**Maximum atomic spin moment and band gap across a set of crystals of three elements**

For 13 crystals of three elements I calculated the maximum atomic spin moment and band gap with HSE06, using VASP. The results are in the table. Before these runs, the structures had already been relaxed with PBEsol.

| crystal | structure | max. spin moment of an atom (μB) | band gap (eV) |
|---|---|---|---|
| GdPtBi | half-Heusler | 6.9 | 0.00 |
| GdNbS4 | C2/c | 6.9 | 0.72 |
| Gd2SeO2 | P-3m1 | 6.8 | 3.17 |
| GdLuO3 | P3m1 | 6.8 | 5.69 |
| DyGa5Co | P4/mmm | 5.0 | 0.00 |
| MnBiO3 | R3 | 4.5 | 1.34 |
| Mn2SeS | C2/m | 4.4 | 2.26 |
| CrCdO2 | P2_1/m | 3.5 | 0.00 |
| LiCrS2 | C2/m | 3.0 | 2.11 |
| Fe2SbSe | P-6m2 | 2.6 | 0.00 |
| NiSO4 | Cmcm | 1.8 | 4.77 |
| BaRuO3 | cubic perovskite | 1.3 | 0.00 |
| VZn4N4 | P-43m | 1.2 | 0.00 |

I split the table into the 4 crystals that contain gadolinium and the remainder. The mean maximum atomic spin moment was 6.8 μB for the first group and 3.0 μB for the second. In this table the band gap and the maximum atomic spin moment showed no clear relation.